Point defects in crystals that contain silicon and their calculated defect formation energy and outward shift of the neighbours

The table below gives the defect formation energy and outward shift of the neighbours of 13 point defects in crystals that contain silicon. I calculated all values with LDA in VASP 6.6.1.

| crystal | crystal structure | defect | defect formation energy (eV) | mean outward shift of neighbours (Å) |
|---|---|---|---|---|
| ZrBeSi | Cmcm | Be-on-Si antisite, +0.75% biaxial strain in the (10-10) plane, cell of 24 atoms | 1.7 | -0.07 |
| Si2Ge | P-3m1 | Si-on-Ge antisite, +1% biaxial strain in the (0001) plane, cell of 24 atoms | 0.1 | -0.03 |
| VPt2Si3 | Pmc2_1 | V-on-Si antisite (9-fold site), cell of 24 atoms | 1.5 | 0.00 |
| SiGe3 | P3m1 | Si-on-Ge antisite (site 3 of 9), cell of 36 atoms | -0.1 | -0.04 |
| SiC | R3m | C vacancy (site 1 of 5), cell of 39 atoms | 3.5 | 0.01 |
| HfSiSe | P4/nmm | Si-on-Se antisite, −1% biaxial strain in the (001) plane, cell of 24 atoms | 2.3 | -0.03 |
| Fe3Si | Fm-3m | Fe-on-Si antisite, cell of 32 atoms | 0.2 | 0.00 |
| CoSi2 | fluorite | Si-on-Co antisite, cell of 24 atoms | 0.7 | 0.14 |
| SnSiO4 | P-42_1m | Si vacancy, cell of 23 atoms | 14.6 | 0.16 |
| Si14GeSn | P-42m | Si vacancy (site 3 of 5), cell of 31 atoms | 3.1 | -0.42 |
| SiGeO4 | Pc | Ge-on-Si antisite, cell of 24 atoms | 3.6 | 0.12 |
| Si3Ge4Sn | P-43m | Ge vacancy, cell of 31 atoms | 2.1 | -0.43 |
| NbSiC2 | P6_3mc | C-on-Si antisite, cell of 32 atoms | 4.1 | -0.25 |

The Si vacancy in SnSiO4 has the largest outward shift of the neighbours in the table, at 0.16 Å, while the Ge vacancy in Si3Ge4Sn has the smallest, at -0.43 Å. I find no clear connection between the outward shift of the neighbours and the defect formation energy of these crystals. Of the crystals in the table, 3 contain tin. Their mean outward shift of the neighbours is -0.23 Å, compared with -0.01 Å for the remaining ones.